### Films that contain selenium, with electron affinity, ionisation energy and band gap

For each of 16 films that contain selenium, electron affinity, ionisation energy and band gap are given. These were obtained with LDA, run in Quantum ESPRESSO 7.5. The crystal structures had been relaxed with a different method, PBE, before these calculations.

| crystal | crystal structure | film | electron affinity (eV) | ionisation energy (eV) | band gap (eV) |
|---|---|---|---|---|---|
| PbSe(110) | rock salt | 8.8 Å | 3.916 | 4.96 | 1.04 |
| Pb2SeS(11-20) | R-3m | 8.6 Å | 3.805 | 4.97 | 1.17 |
| Pb2TeSe(11-20) | R-3m | 9.0 Å | 4.104 | 5.07 | 0.96 |
| Cd2TeSe(110) | – | 9 Å, Te at the surface | 4.397 | 5.44 | 1.04 |
| Cd3TeSe2(110) | – | 13 Å, Te at the surface | 4.758 | 5.47 | 0.71 |
| Li4SeS(11-20) | R-3m | 10.4 Å | 2.496 | 5.48 | 2.98 |
| Hg2TeSe(11-20) | P3m1 | 9.1 Å | 4.885 | 5.51 | 0.63 |
| Zn3Te2Se(10-10) | – | 11 Å, Se at the surface | 4.476 | 5.70 | 1.22 |
| Hg2SeS(11-20) | P3m1 | 8.7 Å | 5.087 | 5.85 | 0.76 |
| Si4SeO7(010) | – | 9 Å, Se at the surface | 5.335 | 5.91 | 0.58 |
| CdSe(110) | – | 9 Å, Se at the surface | 4.760 | 5.93 | 1.17 |
| Cd2SeS(11-20) | R3m | 6.4 Å | 4.569 | 5.99 | 1.42 |
| PbSeO3(001) | P2_1/m | 19.2 Å | 3.114 | 6.07 | 2.96 |
| Zn2SeS(11-20) | P3m1 | 7.9 Å | 4.087 | 6.25 | 2.16 |
| Zr5Se2O8(001) | – | 14 Å, Se at the surface | 4.840 | 6.44 | 1.60 |
| Mg2SeS(11-20) | R3m | 8.3 Å | 3.727 | 6.45 | 2.73 |

Where the band gap is larger, the electron affinity is usually smaller. Compare Zr5Se2O8(001) (band gap 1.60 eV, electron affinity 4.840 eV) with Pb2TeSe(11-20) (band gap 0.96 eV, electron affinity 4.104 eV). Zr5Se2O8(001) has the larger band gap, yet the larger electron affinity. The band gap ranges from 0.58 eV for Si4SeO7(010) to 2.98 eV for Li4SeS(11-20). Averaged over the 5 crystals that contain tellurium, the band gap is 0.91 eV. Over the remaining crystals it is 1.69 eV.